Summary of density, maximum zone-centre phonon frequency without LO shift, formation energy and mean nearest-neighbour distance for crystals of space group Cm

Calculated values of density, maximum zone-centre phonon frequency without LO shift, formation energy and mean nearest-neighbour distance are given below for 18 crystals of space group Cm. All were obtained with PET-MAD-S 1.6 in UPET.

| crystal | density (g/cm³) | max. phonon at Γ, no LO shift (cm⁻¹) | formation energy (eV/atom) | mean nearest-neighbour distance (Å) |
|---|---|---|---|---|
| Al4As3F3 | 3.6 | 688.34 | −1.734 | 2.047 |
| Zr4HfC2N3 | 8.1 | 580.66 | −1.677 | 2.289 |
| Sc2Sn2Te4Se | 5.5 | 221.56 | −0.932 | 2.863 |
| Nb3Mo5N8 | 8.7 | 594.79 | −0.798 | 2.173 |
| AlGaIn2N4 | 6.0 | 710.48 | −0.543 | 1.965 |
| TaW3C2N2 | 15.5 | 587.29 | −0.486 | 2.188 |
| W3Mo5N8 | 11.7 | 598.68 | −0.478 | 2.164 |
| AlIn2As2P | 4.7 | 403.28 | −0.463 | 2.464 |
| Cd4Hg3Te6Se | 6.5 | 167.08 | −0.440 | 2.792 |
| ScIn5N6 | 6.3 | 599.97 | −0.414 | 2.144 |
| AlGaSbN | 5.3 | 835.64 | −0.382 | 2.097 |
| Pb2Bi2Te5 | 7.4 | 118.07 | −0.340 | 3.064 |
| WMoSi3Ge | 8.8 | 413.90 | −0.270 | 2.590 |
| In4BiSbP2 | 5.7 | 300.58 | −0.189 | 2.638 |
| Ga4B2As3N3 | 5.3 | 1672.24 | −0.002 | 1.927 |
| AuHgPbAs2 | 10.1 | 247.50 | 0.021 | 2.714 |
| Si5GePb2 | 5.2 | 442.89 | 0.272 | 2.471 |
| GePb4C | 8.7 | 604.45 | 0.585 | 2.373 |

For Ga4B2As3N3, a maximum zone-centre phonon frequency without LO shift of 1672.24 cm⁻¹ is obtained, the highest in the table. The lowest, 118.07 cm⁻¹, is obtained for Pb2Bi2Te5. On the whole, the maximum zone-centre phonon frequency without LO shift is lower where the mean nearest-neighbour distance is larger, although the tendency is not strict. One departure from this is found for GePb4C compared with Nb3Mo5N8. The mean nearest-neighbour distance is larger for GePb4C (2.373 Å against 2.173 Å), but the maximum zone-centre phonon frequency without LO shift is higher (604.45 cm⁻¹ against 594.79 cm⁻¹). Among the 3 crystals that contain gallium, the maximum zone-centre phonon frequency without LO shift averages 1072.79 cm⁻¹, against 437.94 cm⁻¹ among the others. Nearly equal values of the mean nearest-neighbour distance are found for AlGaIn2N4 and Ga4B2As3N3 (1.965 Å, 1.927 Å), but the maximum zone-centre phonon frequency without LO shift is clearly different (710.48 cm⁻¹ against 1672.24 cm⁻¹).

It should be kept in mind that some of these crystals are known only from calculations. Whether all of them can be made is not shown here.